### Table of minimum direct gap and lattice parameter c for crystals of the CdI2 type

The following table contains calculated values: the minimum direct gap and lattice parameter c of 10 crystals of the CdI2 type, obtained with rVV10 in the unnamed code.

```
crystal  minimum direct gap (eV)  c (Å)
MgCl2                        5.1   5.79
SnO2                         1.3   4.48
CdI2                         2.1   6.80
SnS2                         1.2   5.84
GeCl2                        2.5   5.79
PbBr2                        2.2   6.19
GeO2                         2.5   4.56
MgI2                         3.3   6.81
HfS2                         1.8   5.85
ZrSe2                        1.0   6.17
```

- No clear connection between the lattice parameter c and the minimum direct gap can be seen among these crystals.
- The lattice parameter c of MgCl2, 5.79 Å, lies close to that of SnS2, 5.84 Å. The minimum direct gap, however, is 5.1 eV for MgCl2 and 1.2 eV for SnS2.
- MgCl2 shows the largest minimum direct gap in the table (5.1 eV), while the smallest belongs to ZrSe2 (1.0 eV).